## Calculated elastic constant C12, elastic constant C13, transverse speed of sound and volume per atom of crystals that contain aluminium

The table below collects the elastic constant C12, elastic constant C13, transverse speed of sound and volume per atom for 8 crystals that contain aluminium. Every value comes from a SevenNet-l3i5 calculation carried out in SevenNet 0.13.0.

| crystal | structure | C12 (GPa) | C13 (GPa) | transverse speed of sound (km/s) | volume per atom (Å³) |
|---|---|---|---|---|---|
| TiAlCo2 | P4/mmm | 131.87 | 171 | 3.00 | 12.462 |
| AlIrO4 | I4_1md | 75.61 | 169 | 3.68 | 10.112 |
| GaAlN2 | P3m1 | 127.99 | 90 | 4.72 | 11.166 |
| Al3P3N8 | P-6 | 149.90 | 89 | 5.32 | 10.929 |
| Mg2Sc3AlO8 | R-3m | 99.17 | 83 | 4.57 | 11.633 |
| Al2PbB2O7 | R32 | 60.71 | 65 | 2.79 | 14.515 |
| ScAlGaInS6 | R3 | 68.50 | 55 | 2.78 | 20.042 |
| AlFeBi2O6 | R3 | 98.57 | 38 | 2.64 | 12.121 |

The volume per atom ranges from 10.112 Å³ for AlIrO4 up to 20.042 Å³ for ScAlGaInS6. The transverse speeds of sound and volumes per atom in the table broadly move in opposite directions, so that a crystal with a higher transverse speed of sound usually has a smaller volume per atom. One departure from this trend is GaAlN2: its transverse speed of sound of 4.72 km/s is higher than that of AlIrO4 (3.68 km/s), yet its volume per atom, 11.166 Å³, is larger than the 10.112 Å³ of AlIrO4. A close match in transverse speed of sound does not imply a close match in volume per atom, as the comparison of Al2PbB2O7 and ScAlGaInS6 shows: their transverse speeds of sound are 2.79 km/s and 2.78 km/s, their volumes per atom 14.515 Å³ and 20.042 Å³.